The table below lists the electron affinity and minimum direct gap of 8 films that contain phosphorus. All values were calculated with HSE06@PBE in GPAW. Lattice and atomic positions were taken from an earlier relaxation carried out with PBE.

<table>
<tr><th>crystal</th><th>crystal structure</th><th>film</th><th>electron affinity (eV)</th><th>minimum direct gap (eV)</th></tr>
<tr><td>KLi2PS4(100)</td><td>I-42m</td><td>16.3 Å</td><td>3.1</td><td>3.482</td></tr>
<tr><td>AlGaSbP(11-20)</td><td>R3m</td><td>4.1 Å</td><td>3.4</td><td>2.316</td></tr>
<tr><td>AlGa2SbPN(010)</td><td>–</td><td>7 Å, Sb at the surface</td><td>3.4</td><td>2.169</td></tr>
<tr><td>AlGa3AsP3(010)</td><td>Cm</td><td>3.9 Å</td><td>3.4</td><td>2.770</td></tr>
<tr><td>AlIn3P4(010)</td><td>Cm</td><td>6.2 Å</td><td>4.4</td><td>1.472</td></tr>
<tr><td>GaInAsP(010)</td><td>Cm</td><td>8.2 Å</td><td>3.7</td><td>1.891</td></tr>
<tr><td>Li3PS4(100)</td><td>I-42m</td><td>8.4 Å</td><td>3.4</td><td>3.046</td></tr>
<tr><td>Ga2InAsP2(100)</td><td>Imm2</td><td>8.1 Å</td><td>3.6</td><td>2.021</td></tr>
</table>

The electron affinity and the minimum direct gap move mostly in opposite directions: a larger electron affinity usually goes with a smaller minimum direct gap. For the 3 crystals that contain indium, the minimum direct gap averages 1.795 eV. The others average 2.757 eV. Of all crystals in the table, KLi2PS4(100) has the largest minimum direct gap, at 3.482 eV, and AlIn3P4(010) the smallest, at 1.472 eV.